# The degree of spin polarisation near the Fermi level, density of states near the Fermi level and maximum atomic spin moment of crystals that contain copper

What follows is a table of 11 crystals that contain copper together with their degree of spin polarisation near the Fermi level, density of states near the Fermi level and maximum atomic spin moment. The values are not measured but calculated, using TPSS as implemented in VASP. The crystal structures used here had been relaxed beforehand with PBEsol. The column of mean atomic masses is derived from the formulae and does not depend on the calculations.

| crystal | structure | degree of spin polarisation (%) | mean atomic mass (u) | DOS within 0.2 eV of the Fermi level (states/eV per atom) | max. spin moment of an atom (μB) |
|---|---|---|---|---|---|
| MnAl5Co2CuPt | Pm | 10 | 56.6 | 0.452 | 1.346 |
| MgCu3O4 | P4/mmm | 20 | 34.9 | 0.534 | 0.588 |
| Mg2Cu3O5 | I-4m2 | 36 | 31.9 | 0.691 | 0.385 |
| CoCu2 | CdI2 type | 49 | 62.0 | 0.640 | 1.526 |
| Fe2Ni2CuPt3 | Pmmm | 53 | 109.7 | 0.798 | 3.075 |
| Co2NiCu2 | Immm | 58 | 60.7 | 0.843 | 1.593 |
| Co3Cu3Pt2 | P-4m2 | 66 | 94.7 | 1.039 | 1.820 |
| Co3Ni3CuPt | P-4m2 | 68 | 76.4 | 1.046 | 1.800 |
| Co5Cu | P2/m | 69 | 59.7 | 0.977 | 1.645 |
| Cs2CoCuF6 | Fm-3m | 80 | 50.2 | 1.339 | 2.834 |
| MgCuGeSnO6 | R3 | 100 | 37.5 | 0.409 | 0.646 |

The highest density of states near the Fermi level in the table belongs to Cs2CoCuF6 and the lowest to MgCuGeSnO6, the two values being 1.339 states/eV per atom and 0.409 states/eV per atom. The maximum atomic spin moment broadly follows the density of states near the Fermi level, so that crystals whose density of states near the Fermi level is higher tend to have a maximum atomic spin moment that is larger too. Compare Mg2Cu3O5 and MnAl5Co2CuPt. Although the density of states near the Fermi level of Mg2Cu3O5 is higher (0.691 states/eV per atom against 0.452 states/eV per atom), its maximum atomic spin moment (0.385 μB) is smaller than the 1.346 μB of MnAl5Co2CuPt. Among the 3 crystals that contain oxygen, the density of states near the Fermi level is 0.545 states/eV per atom on average, while the remaining crystals give a mean of 0.892 states/eV per atom.